**Calculated volume per atom and refractive index of crystals of two elements**

Calculated with PBE in Quantum ESPRESSO, the volume per atom and refractive index of 6 crystals of two elements are set out below.

| crystal | structure | volume per atom (Å³) | long-wavelength refractive index |
|---|---|---|---|
| ScF3 | ReO3 type | 16.7 | 1.49 |
| SiO2 | P6_222 | 14.0 | 1.54 |
| TiO2 | I4_1/amd | 11.7 | 2.58 |
| B6P | R-3m | 8.7 | 2.73 |
| Ge3N4 | I-43d | 11.6 | 2.42 |
| NaF | rock salt | 13.1 | 1.36 |

- There is a general tendency for a larger volume per atom to be accompanied by a lower refractive index.
- The tendency does not hold for ScF3 and NaF. Here the crystal with the larger volume per atom, ScF3 (16.7 Å³ against 13.1 Å³), has the higher refractive index (1.49 against 1.36).
- The volume per atom ranges from 8.7 Å³ for B6P to 16.7 Å³ for ScF3.

Volumes from PBE tend to be a little larger than measured, which makes the densities a little too low.